**Calculated gap between filled and empty levels, change in volume per atom and distance to the site's neighbours of point defects in crystals that contain aluminium**

Table entries give the gap between filled and empty levels, change in volume per atom and distance to the site's neighbours for 7 point defects in crystals that contain aluminium. These values come from HISS calculations carried out in the unnamed code.

| crystal | crystal structure | defect | gap between filled and empty levels (eV) | change in volume (%) | mean distance to neighbours (Å) |
|---|---|---|---|---|---|
| Al2Ru | Fddd | In-doped, cell of 48 atoms | 0.7 | 1.061 | 2.70 |
| AlWO4 | C2/m | Br-doped, cell of 36 atoms | 1.5 | 6.020 | 2.35 |
| YAlO3 | Pnma | Sn-doped, cell of 40 atoms | 1.6 | 4.950 | 2.13 |
| BaLaAlS4 | P2_1/m | Sc-doped, cell of 28 atoms | 3.1 | −1.594 | 2.68 |
| MgAl2O4 | Cmcm | Ni-doped, cell of 70 atoms | 3.5 | 0.147 | 1.94 |
| AlN | wurtzite | Sb-doped, cell of 72 atoms | 3.7 | 1.640 | 2.21 |
| NbAlO4 | C2/m | 25% Ga | 6.0 | 1.439 | 1.96 |

- The gap between filled and empty levels ranges from 0.7 eV for In-doped Al2Ru to 6.0 eV for NbAlO4 with 25% Ga.
- The table shows a tendency for the distance to the site's neighbours to decrease as the gap between filled and empty levels increases.
- Sc-doped BaLaAlS4 and Br-doped AlWO4 run against this tendency. Sc-doped BaLaAlS4 has the larger gap between filled and empty levels (3.1 eV against 1.5 eV), yet its distance to the site's neighbours is larger (2.68 Å against 2.35 Å).